The following values are calculated, not measured: band gap, lattice parameter a and density for 14 crystals of space group Pmm2 that contain selenium, obtained with PBEsol in GPAW.

| crystal | band gap (eV) | a (Å) | density (g/cm³) |
|---|---|---|---|
| RbTiSeO | 0.00 | 3.5246 | 3.841 |
| KTiSeO | 0.00 | 3.4937 | 3.264 |
| Cd2Sn2TeSe2S | 0.00 | 4.1510 | 6.554 |
| Cu3TeSe | 0.00 | 3.9106 | 7.536 |
| HgPbSeS | 0.26 | 4.3612 | 6.795 |
| BeCd2HgSe4 | 0.44 | 4.0919 | 6.232 |
| Ge2SeS | 0.00 | 3.8292 | 5.166 |
| Zn3Cd3SeS5 | 0.00 | 3.6792 | 5.881 |
| Cd4TeSe3 | 0.34 | 4.3698 | 5.753 |
| Zn2CdHgTe2Se2 | 0.17 | 4.2656 | 6.350 |
| PdPtTeSe | 0.00 | 3.7984 | 8.888 |
| CdPbSeS | 0.77 | 4.2942 | 5.750 |
| CsTiSeO | 0.00 | 3.5513 | 4.377 |
| TiPbSeO2 | 0.00 | 3.6996 | 6.948 |

The largest lattice parameter a in the table belongs to Cd4TeSe3 (4.3698 Å), and the smallest to KTiSeO (3.4937 Å). On the whole, the band gap follows the lattice parameter a: where the lattice parameter a is larger, the band gap is usually larger too. Compare HgPbSeS with BeCd2HgSe4. The lattice parameter a is 4.3612 Å for HgPbSeS and 4.0919 Å for BeCd2HgSe4, so it is larger for HgPbSeS, yet the band gap of HgPbSeS, 0.26 eV, is smaller than the 0.44 eV of BeCd2HgSe4. Zn2CdHgTe2Se2 and CdPbSeS have nearly the same lattice parameter a (4.2656 Å and 4.2942 Å), but clearly different band gaps (0.17 eV and 0.77 eV).